### Computed surface energy and mean nearest-neighbour distance of selected films with (010) faces that contain germanium

Calculations with PET-OMat-S in UPET provided the surface energy and mean nearest-neighbour distance of the 7 films with (010) faces that contain germanium in the table.

```
crystal          crystal structure    film  surface energy (J/m²)  mean nearest-neighbour distance (Å)
GeSnSb2Te5(010)                 Cm  12.4 Å                   0.08                                2.858
Si2GeSnC2(010)                  Cm   5.2 Å                   1.27                                1.987
Ge2SnTe3(010)                   Cm   4.3 Å                   0.17                                2.872
Cu2GeS3(010)                  Imm2   5.5 Å                   0.30                                2.228
Si2GeSn(010)                    Cm   5.1 Å                   0.30                                2.570
Ni2SiGe(010)                Pmc2_1   5.6 Å                   1.79                                2.281
Ge2TeSe(010)                    Cm  12.1 Å                   0.25                                2.647
```

In general, the mean nearest-neighbour distance is smaller where the surface energy is higher. An exception is Ge2SnTe3(010): its surface energy is higher than that of GeSnSb2Te5(010) (0.17 J/m² against 0.08 J/m²), yet its mean nearest-neighbour distance is larger (2.872 Å against 2.858 Å). Averaged over the 3 crystals that contain silicon, the surface energy is 1.12 J/m², while the other crystals give a mean of 0.20 J/m². The highest surface energy in the table is found for Ni2SiGe(010), with 1.79 J/m². The lowest surface energy is that of GeSnSb2Te5(010), with 0.08 J/m².